We calculated the minimum direct gap and lattice parameter a for 7 crystals of space group P-4m2 that contain phosphorus using SCAN in GPAW, and the results are gathered in the table. The mean atomic mass in the table is taken from the formula, not from the calculations.

| crystal | mean atomic mass (u) | minimum direct gap (eV) | a (Å) |
|---|---|---|---|
| GaAlP2 | 39.66 | 2.0 | 3.8729 |
| Al2AsP | 39.96 | 1.8 | 3.9405 |
| AlGa2InP4 | 50.64 | 1.8 | 3.9383 |
| Al2SbP | 51.67 | 1.0 | 4.1013 |
| Al2Ga2As3P | 56.14 | 1.5 | 3.9804 |
| Ga2AsP | 61.34 | 1.4 | 3.9406 |
| Ga2SbP | 73.05 | 0.4 | 4.0878 |

At 2.0 eV, GaAlP2 tops the table in minimum direct gap, while Ga2SbP sits at the bottom with 0.4 eV. The lattice parameter a mostly runs against the minimum direct gap. Crystals whose minimum direct gap is larger generally show a smaller lattice parameter a. Al2SbP runs against this trend. Its minimum direct gap is larger than that of Ga2SbP (1.0 eV against 0.4 eV), yet its lattice parameter a is larger (4.1013 Å against 4.0878 Å).